### Calculated band gaps for crystals of four elements

We calculated the band gaps of 11 crystals of four elements with PBEsol, using GPAW 26.7.0. The results are shown in the table below. Before these calculations, the crystal structures had been relaxed with r2SCAN. The mean atomic mass in the table comes from the formula of each crystal, not from the calculations.

| crystal | mean atomic mass (u) | band gap (eV) |
|---|---|---|
| Ba2SrTi3O9 (Cm) | 43.32 | 2.130 |
| HfTiSiGe (P2_1/m) | 81.77 | 0.000 |
| Ba3ZrTi2O9 (Cmmm) | 49.53 | 2.022 |
| ZnCdSeS (P3m1) | 72.21 | 0.699 |
| MnH4Br2O2 (C2/m) | 27.86 | 1.899 |
| CdPbSeS (P4/mmm) | 107.66 | 0.000 |
| NaCu4SeS3 (P3m1) | 50.26 | 0.000 |
| Hf3TiNb2N6 (C2/m) | 71.10 | 0.000 |
| Li6VBr4Cl4 (I4/mmm) | 36.93 | 1.251 |
| Ba2Na2CS (P-6m2) | 60.79 | 0.335 |
| Ni2Pd4GeSn2 (Pm) | 94.79 | 0.000 |

The 3 crystals that contain oxygen have a mean band gap of 2.017 eV, while the rest have a mean of 0.286 eV. There is a tendency in the table: where the band gap is larger, the mean atomic mass is usually lower. It is a tendency, not a strict law, so some crystals may not follow it. ZnCdSeS does not follow this pattern. Its band gap of 0.699 eV is larger than the 0.000 eV of NaCu4SeS3, yet its mean atomic mass, 72.21 u, is higher than that of NaCu4SeS3 (50.26 u).

One point to remember is that some of these crystals exist only on paper. Calculations of this kind do not show whether they can all be made.